# Crystals of space group R3m: formation energy, density and mean nearest-neighbour distance

The formation energy, density and mean nearest-neighbour distance below are computed values. We got them with PET-OMAD-S in UPET 0.3.1, for 8 crystals of space group R3m. Don't count the mean atomic mass as a result. It comes from the formula alone.

```
crystal       formation energy (eV/atom)  density (g/cm³)  mean nearest-neighbour distance (Å)  mean atomic mass (u)
B2AsN                              0.038              4.7                                 1.71                    28
Si4GePbN8                         -0.432              6.2                                 1.89                    36
Y2Sc2InN5                         -1.519              5.9                                 2.32                    45
AlSbPN                            -0.236              4.9                                 2.10                    48
MgGeAsP                           -0.084              3.6                                 2.42                    51
Al5In2Sb2As5                      -0.252              4.5                                 2.53                    70
AlGa3InAs5                        -0.294              5.1                                 2.47                    73
MgTiAu2Ge2                        -0.347              9.0                                 2.62                   102
```

For the density, the two ends are MgTiAu2Ge2 at 9.0 g/cm³ and MgGeAsP at 3.6 g/cm³. Now compare the density with the formation energy. A higher density mostly comes with a lower formation energy. The trend isn't perfect. Compare MgTiAu2Ge2 with Y2Sc2InN5. Density: 9.0 g/cm³ and 5.9 g/cm³. Formation energy: -0.347 eV/atom and -1.519 eV/atom. So MgTiAu2Ge2 has the higher density, but its formation energy is higher. Mean density: 4.5 g/cm³ for the 4 crystals that contain arsenic, 6.5 g/cm³ for the others.